**Density and volume per atom in a set of crystals that contain silicon**

The density and volume per atom shown here for 10 crystals that contain silicon were obtained by calculation, with PBEsol as the method and VASP as the program. The column for mean atomic mass is determined by the formula alone, not by the calculations. Whether all of these crystals can be made is not something such calculations reveal. Some of them exist only on paper.

```
crystal            mean atomic mass (u)  density (g/cm³)  volume per atom (Å³)
Cd2SiO4 (Pbam)                    45.27             6.93                  10.8
Ti2SiGe (Cmmm)                    49.11             5.50                  14.8
Mg6SiSn2 (Immm)                   45.70             3.16                  24.0
Si7Sn (Pm)                        39.41             3.04                  21.6
ZrSi5Ge3C3 (Pm)                   40.46             4.40                  15.3
BaSr2CdSiGe4 (Cm)                 82.62             5.42                  25.3
Zr2Hf3Si4N (R3m)                  84.43             8.17                  17.2
Y2AlSi2 (Immm)                    52.19             4.37                  19.8
Si6Ge5Sn5 (Cm)                    70.33             4.68                  25.0
Si3C (Cm)                         24.07             2.79                  14.3
```

On the whole, crystals with a higher mean atomic mass also have a higher density, though the pattern is not without exceptions. One exception is Y2AlSi2 compared with Cd2SiO4. Although the mean atomic mass of Y2AlSi2 is higher, at 52.19 u against 45.27 u, its density of 4.37 g/cm³ is lower than the 6.93 g/cm³ of Cd2SiO4.

In Y2AlSi2 the atoms are heavier than in Cd2SiO4, yet Y2AlSi2 is the less dense of the two. The larger volume per atom, 19.8 Å³ against 10.8 Å³, explains this fully, because density is the mean atomic mass over the volume per atom. Likewise, when we compare Mg6SiSn2 with ZrSi5Ge3C3, Mg6SiSn2 has the higher mean atomic mass of the two, at 45.70 u versus 40.46 u, whereas its density, 3.16 g/cm³, is lower than that of ZrSi5Ge3C3, which is 4.40 g/cm³. The density of Mg6SiSn2 is below that of ZrSi5Ge3C3 even though its atoms are heavier on average. This is explained entirely by the volume per atom, which is 24.0 Å³ for Mg6SiSn2 and 15.3 Å³ for ZrSi5Ge3C3, since density is mean atomic mass over that volume. By mean atomic mass alone, Cd2SiO4 (45.27 u) and Mg6SiSn2 (45.70 u) are hard to tell apart. Their densities, 6.93 g/cm³ and 3.16 g/cm³, are clearly different. Of all the crystals listed, Zr2Hf3Si4N has the highest density (8.17 g/cm³) and Si3C the lowest (2.79 g/cm³).